# Films that contain tellurium: ionisation energy, band gap and electron affinity

Each row is one of 10 films that contain tellurium. The columns give ionisation energy, band gap and electron affinity. Every value was calculated with PBE0@PBE, using GPAW. Structure relaxation used a different method: PBE.

| crystal | crystal structure | film | ionisation energy (eV) | band gap (eV) | electron affinity (eV) |
|---|---|---|---|---|---|
| KNaTe(001) | Pnma | 14.1 Å | 4.5 | 3.2 | 1.28 |
| Ba4In2Te2S5(100) | P4/mbm | 4.2 Å | 5.5 | 3.2 | 2.29 |
| ZnTe(10-10) | wurtzite | 3.8 Å | 6.4 | 3.7 | 2.70 |
| MgZnCdTe3(11-20) | P3m1 | 9.1 Å | 6.3 | 3.2 | 3.14 |
| BeCdTeSe(11-20) | P3m1 | 10.4 Å | 6.4 | 3.1 | 3.30 |
| Pb5TeS4(100) | C2/m | 12.4 Å | 5.3 | 2.0 | 3.35 |
| Ga4TeSe5(010) | – | 12 Å, Te at the surface | 6.2 | 2.7 | 3.48 |
| Cd3TeSeS(100) | Imm2 | 8.9 Å | 6.3 | 2.6 | 3.78 |
| GeTe(11-20) | R3m | 10.6 Å | 5.4 | 1.6 | 3.82 |
| Cd3Te2Se(10-10) | – | 12 Å, Se at the surface | 6.4 | 2.4 | 3.98 |

The band gap spans from 1.6 eV for GeTe(11-20) to 3.7 eV for ZnTe(10-10). Sorting by band gap roughly reverses the order by electron affinity. The crystals with a larger band gap mostly show a smaller electron affinity. ZnTe(10-10) goes against this trend. Its band gap is larger than that of KNaTe(001), 3.7 eV against 3.2 eV. Yet its electron affinity is larger, 2.70 eV against 1.28 eV.